Band gap, layer spacing, ionisation energy and energy above the bulk across sheets that contain tungsten

Take 6 sheets that contain tungsten. Their band gap, layer spacing, ionisation energy and energy above the bulk were worked out with optB88-vdW in CP2K, and that is what the table shows.

```
crystal,band gap (eV),layer spacing (Å),ionisation energy (eV),energy above the bulk (J/m²)
WMoBr4O4,0.69,8.52,6.9,0.167
WSe2,1.39,6.69,5.2,0.414
W2Se3S,1.23,6.56,5.0,0.417
WS2,1.42,6.28,5.5,0.462
WTe2,0.93,7.22,4.7,0.400
WMoSe4,1.25,6.67,5.3,0.416
```

If you sort by layer spacing, the band gaps tend to drop as you go, so a larger layer spacing mostly goes with a smaller band gap. An exception is WSe2: its layer spacing is larger than that of W2Se3S (6.69 Å against 6.56 Å), yet its band gap is larger (1.39 eV against 1.23 eV). WS2 comes out with the largest band gap in the table, 1.42 eV, while WMoBr4O4 has the smallest, 0.69 eV. The 3 crystals that contain selenium have a mean band gap of 1.29 eV, while the others average 1.01 eV.